### Crystals of two elements and their formation energy, density and volume per atom

This table holds the formation energy, density and volume per atom of 12 crystals of two elements. The numbers come from revPBE calculations run in SIESTA 5.4.2. The column with mean atomic mass is not a result of the calculations. It follows directly from the formula.

```
crystal            formation energy (eV/atom)  mean atomic mass (u)  density (g/cm³)  volume per atom (Å³)
PtRh (R-3m)                              0.00                 149.0             16.4                  15.0
TaC (WC type)                           -0.26                  96.5             13.7                  11.7
InAg2 (P6_3/mmc)                        -0.01                 110.2              8.8                  20.7
NbN (rock salt)                         -1.03                  53.5              8.1                  11.0
ZrCu (R-3m)                              0.19                  77.4              7.0                  18.4
NbN (zinc blende)                       -0.80                  53.5              6.5                  13.7
TiCu (P4/nmm)                           -0.13                  55.7              6.3                  14.7
Ti2N (rutile)                           -1.36                  36.6              4.8                  12.6
MoO3 (ReO3 type)                        -1.83                  36.0              4.2                  14.1
Si3N4 (P6_3/m)                          -1.02                  20.0              3.1                  10.8
TiO2 (Pnma)                             -2.97                  26.6              2.6                  17.1
Mg4N (Pm-3m)                            -0.23                  22.2              2.1                  17.9
```

ZrCu has the highest formation energy in the table, with 0.19 eV/atom. TiO2 has the lowest formation energy, with -2.97 eV/atom. Crystals with a higher formation energy tend to have a higher mean atomic mass as well.

Not all crystals follow it. Mg4N has a higher formation energy than NbN (rock salt), -0.23 eV/atom versus -1.03 eV/atom. Its mean atomic mass, however, is lower: 22.2 u versus 53.5 u. Split the table into two groups. The 3 crystals that contain titanium have a mean formation energy of -1.49 eV/atom. The rest have a mean of -0.55 eV/atom.